The following table holds calculated volume per atom and effective hole mass for 10 crystals of space group Pm. The calculations used PBEsol and were run in the unnamed plane-wave code.

<table>
<tr><th>crystal</th><th>volume per atom (Å³)</th><th>hole mass (mₑ)</th></tr>
<tr><td>HfGeSn2O8</td><td>13.05</td><td>2.365</td></tr>
<tr><td>HfTi2SiO8</td><td>10.24</td><td>1.853</td></tr>
<tr><td>Nb3Al3N8</td><td>13.25</td><td>1.594</td></tr>
<tr><td>ZrSi4GeN8</td><td>11.78</td><td>1.276</td></tr>
<tr><td>Y2ScGaN4</td><td>14.95</td><td>1.040</td></tr>
<tr><td>SiC3N4</td><td>7.42</td><td>0.696</td></tr>
<tr><td>Zr4S5O3</td><td>18.25</td><td>0.565</td></tr>
<tr><td>Zn2CdHgS4</td><td>21.98</td><td>0.256</td></tr>
<tr><td>Al3GaSb2AsP</td><td>25.02</td><td>0.224</td></tr>
<tr><td>AlGa2As3</td><td>22.73</td><td>0.124</td></tr>
</table>

Of the crystals in the table, Al3GaSb2AsP has the largest volume per atom, 25.02 Å³, and SiC3N4 the smallest volume per atom, 7.42 Å³. On the whole, a larger volume per atom goes with a smaller effective hole mass. HfGeSn2O8 and SiC3N4 depart from this pattern. The volume per atom is larger for HfGeSn2O8 (13.05 Å³) than for SiC3N4 (7.42 Å³), yet the effective hole mass of HfGeSn2O8, at 2.365 mₑ, is larger than the 0.696 mₑ found for SiC3N4. The mean volume per atom is 9.81 Å³ for the 3 crystals that contain silicon and 18.46 Å³ for the others.